This table lists the bulk modulus, elastic constant C44 and mean nearest-neighbour distance of 9 crystals that contain gallium. We calculate all values with PBE in VASP 6.6.1.

```json
[
  {"crystal": "NaGa2Cd (Heusler)", "bulk modulus (GPa)": 34.14, "C44 (GPa)": 16.00, "mean nearest-neighbour distance (Å)": 3.0274},
  {"crystal": "GaIn3S6 (R3)", "bulk modulus (GPa)": 72.81, "C44 (GPa)": 16.12, "mean nearest-neighbour distance (Å)": 2.5253},
  {"crystal": "Ga2In3Sb4As (R3m)", "bulk modulus (GPa)": 41.21, "C44 (GPa)": 20.00, "mean nearest-neighbour distance (Å)": 2.7046},
  {"crystal": "Ga2InAs3 (P6_3mc)", "bulk modulus (GPa)": 54.61, "C44 (GPa)": 27.10, "mean nearest-neighbour distance (Å)": 2.5231},
  {"crystal": "Ga2In3P5 (I-4m2)", "bulk modulus (GPa)": 65.59, "C44 (GPa)": 47.67, "mean nearest-neighbour distance (Å)": 2.4886},
  {"crystal": "GaMoSi (P3_212)", "bulk modulus (GPa)": 176.71, "C44 (GPa)": 106.12, "mean nearest-neighbour distance (Å)": 2.5918},
  {"crystal": "GaCo (CsCl type)", "bulk modulus (GPa)": 177.36, "C44 (GPa)": 106.76, "mean nearest-neighbour distance (Å)": 2.4956},
  {"crystal": "ScGaN2 (P4/mmm)", "bulk modulus (GPa)": 189.22, "C44 (GPa)": 148.07, "mean nearest-neighbour distance (Å)": 2.2064},
  {"crystal": "ScGa3N4 (Pm-3m)", "bulk modulus (GPa)": 195.44, "C44 (GPa)": 171.69, "mean nearest-neighbour distance (Å)": 2.1795}
]
```

The bulk modulus ranges from 34.14 GPa for NaGa2Cd to 195.44 GPa for ScGa3N4. A higher bulk modulus generally goes with a higher elastic constant C44 in this table. Compare GaIn3S6 with Ga2InAs3: GaIn3S6 has a higher bulk modulus (72.81 GPa against 54.61 GPa), and still its elastic constant C44 is lower (16.12 GPa against 27.10 GPa). The mean bulk modulus is 58.55 GPa among the 4 crystals that contain indium and 154.57 GPa among the others.